The table lists 14 crystals that contain copper with their densities of states near the Fermi level, calculated with r2SCAN in GPAW. The mean atomic mass requires no calculation beyond the formula.

| crystal | structure | DOS within 0.2 eV of the Fermi level (states/eV per atom) | mean atomic mass (u) |
|---|---|---|---|
| CuAuPt4Sn2 | Amm2 | 0.33 | 159.8 |
| InCu3AuBi | P-6m2 | 0.28 | 118.6 |
| Ba2Cu2AsP | P-6m2 | 0.11 | 84.6 |
| InCuSe2 | I4_1/amd | 0.43 | 84.1 |
| Cu5RhMo2 | Amm2 | 0.72 | 76.6 |
| Cu4Ag | C2/m | 0.29 | 72.4 |
| Al3CuPt | P3m1 | 0.18 | 67.9 |
| MgCu4Sn | F-43m | 0.14 | 66.2 |
| Al5Cu4Au | Cm | 0.21 | 58.6 |
| Al5Cu3Ag2 | Cm | 0.22 | 54.1 |
| CuSnO2 | P2_1/m | 0.43 | 53.6 |
| SrLaCuO4 | I4mm | 0.26 | 50.6 |
| MgCdCu2O4 | Pm | 0.33 | 41.0 |
| MgCuO2 | Cmme | 0.26 | 30.0 |

No tendency linking the density of states near the Fermi level to the mean atomic mass can be made out from these values. A clear difference in the density of states near the Fermi level (0.11 states/eV per atom against 0.43 states/eV per atom) is found between Ba2Cu2AsP and InCuSe2, despite almost equal mean atomic masses (84.6 u against 84.1 u).